All 8 crystals with the cubic Laves structure in the table were calculated in the unnamed plane-wave code with PBEsol, and the elastic constant C44, shear modulus and maximum zone-centre phonon frequency without LO shift given are the resulting values.

```json
[
  {"crystal": "ZrCo2", "C44 (GPa)": 115.96, "shear modulus (GPa)": 100.3, "max. phonon at Γ, no LO shift (cm⁻¹)": 312.60},
  {"crystal": "HfFe2", "C44 (GPa)": 102.79, "shear modulus (GPa)": 87.9, "max. phonon at Γ, no LO shift (cm⁻¹)": 363.90},
  {"crystal": "NbZn2", "C44 (GPa)": 93.21, "shear modulus (GPa)": 97.1, "max. phonon at Γ, no LO shift (cm⁻¹)": 336.59},
  {"crystal": "ThPt2", "C44 (GPa)": 89.05, "shear modulus (GPa)": 76.6, "max. phonon at Γ, no LO shift (cm⁻¹)": 220.57},
  {"crystal": "LaPt2", "C44 (GPa)": 86.18, "shear modulus (GPa)": 72.3, "max. phonon at Γ, no LO shift (cm⁻¹)": 208.01},
  {"crystal": "HfMo2", "C44 (GPa)": 78.61, "shear modulus (GPa)": 72.4, "max. phonon at Γ, no LO shift (cm⁻¹)": 344.03},
  {"crystal": "LuAl2", "C44 (GPa)": 63.76, "shear modulus (GPa)": 68.3, "max. phonon at Γ, no LO shift (cm⁻¹)": 431.29},
  {"crystal": "ThRu2", "C44 (GPa)": 22.03, "shear modulus (GPa)": 14.6, "max. phonon at Γ, no LO shift (cm⁻¹)": 253.83}
]
```

On the whole, crystals with a higher elastic constant C44 also have a higher shear modulus, though the trend is not strict. This does not hold for HfFe2 and NbZn2. The elastic constant C44 of HfFe2 is higher (102.79 GPa against 93.21 GPa), but its shear modulus of 87.9 GPa is lower than the 97.1 GPa of NbZn2. Of all the entries, ZrCo2 comes out with the highest elastic constant C44 (115.96 GPa) and ThRu2 with the lowest elastic constant C44 (22.03 GPa).